A look at basal-plane lattice thermal conductivity at 300 K, mean nearest-neighbour distance and density in crystals that contain potassium

None of the values below were measured. The basal-plane lattice thermal conductivity at 300 K, mean nearest-neighbour distance and density of these 7 crystals that contain potassium were calculated with PET-OMat-S in UPET 0.3.1. Mean atomic mass comes straight from the formula rather than from the calculations.

| crystal | structure | mean atomic mass (u) | basal-plane lattice thermal conductivity at 300 K (W/(m K)) | mean nearest-neighbour distance (Å) | density (g/cm³) |
|---|---|---|---|---|---|
| KNaTe | P4/nmm | 63.2 | 1.3 | 3.288 | 2.928 |
| KLaS2 | R-3m | 60.5 | 3.8 | 3.007 | 3.413 |
| KTaO3 | R-3 | 53.6 | 4.5 | 2.097 | 5.631 |
| KYS2 | R-3m | 48.0 | 5.1 | 2.880 | 3.046 |
| K2PdC2 | P-3m1 | 41.7 | 1.5 | 2.127 | 2.808 |
| KYO2 | R-3m | 40.0 | 9.0 | 2.442 | 4.051 |
| K4BeP2 | R-3m | 32.5 | 1.1 | 2.751 | 1.649 |

Where the density is higher, the basal-plane lattice thermal conductivity at 300 K is mostly higher too. KNaTe and K2PdC2 go against this tendency. KNaTe has the higher density (2.928 g/cm³ against 2.808 g/cm³), yet its basal-plane lattice thermal conductivity at 300 K is lower than that of K2PdC2: 1.3 W/(m K) compared with 1.5 W/(m K). KTaO3 tops the list for density with 5.631 g/cm³, while K4BeP2 comes last with 1.649 g/cm³.